The table below lists the effective electron mass, band gap and effective hole mass of 8 crystals that contain selenium, calculated with TASK in GPAW. The crystal structures used here had been relaxed beforehand with r2SCAN+D3(BJ).

| crystal | structure | electron mass (mₑ) | band gap (eV) | hole mass (mₑ) |
|---|---|---|---|---|
| Sb4Te4SeS | P2/m | 0.124 | 0.6 | 0.12 |
| GeSnSe3S | P3m1 | 0.405 | 0.7 | 0.47 |
| GeSn2Se6 | P-31m | 0.378 | 1.0 | 0.43 |
| WMo3Se2S6 | Cm | 0.665 | 1.1 | 0.71 |
| SeI2 | rutile | 0.704 | 1.3 | 1.43 |
| SnSe2 | CdI2 type | 0.371 | 1.3 | 0.94 |
| Ga2TeSe | P6_3mc | 0.342 | 1.5 | 0.36 |
| GaSe | C2/m | 0.314 | 1.6 | 0.34 |

- The effective electron mass is largest for SeI2, where it reaches 0.704 mₑ, and smallest for Sb4Te4SeS, where it comes to 0.124 mₑ.
- The table suggests that the effective electron mass generally follows the effective hole mass: crystals whose effective hole mass is larger mostly have an effective electron mass that is larger too.
- SnSe2 is one case that doesn't fit. Its effective hole mass of 0.94 mₑ is larger than the 0.47 mₑ of GeSnSe3S. Its effective electron mass of 0.371 mₑ is smaller than the 0.405 mₑ of GeSnSe3S.